## Table of lattice parameter b, formation energy and lattice parameter a for crystals of space group Fmmm

Below are the lattice parameter b, formation energy and lattice parameter a of 13 crystals of space group Fmmm. These were computed, not measured. We used r2SCAN as run in GPAW 26.7.0.

```
crystal,b (Å),formation energy (eV/atom),a (Å)
GaInTeS,10.987,-0.339,6.9364
Ga2TeS,11.056,-0.369,6.4448
Al2TeS,11.198,-0.392,6.2677
In2TeS,11.698,-0.455,6.9667
In2TeSe,11.831,-0.458,7.0288
GaInTeSe,11.727,-0.462,6.5694
Ti4Si3Ge,7.587,-0.505,7.2908
HfTi7Si8,8.527,-0.514,7.3747
Cs2Pt3Se4,11.414,-0.846,6.6716
Cs2PdPt2Se4,11.175,-0.856,6.7175
Cs2Pd2PtSe4,11.358,-0.862,6.5276
Cs2Pd3Se4,11.170,-0.864,6.5578
Sc2PCl,7.479,-1.344,6.9731
```

Of all the crystals, GaInTeS reached the highest formation energy: -0.339 eV/atom. Sc2PCl had the lowest formation energy: -1.344 eV/atom. Formation energy and lattice parameter b showed no clear relation in this table.

In Al2TeS -0.392 eV/atom, Ga2TeS -0.369 eV/atom, In2TeS -0.455 eV/atom, one element moved down its group. The formation energy followed no single direction. Among the crystals that contain tellurium, 6 in all, the formation energy averaged -0.413 eV/atom. The remaining crystals averaged -0.827 eV/atom.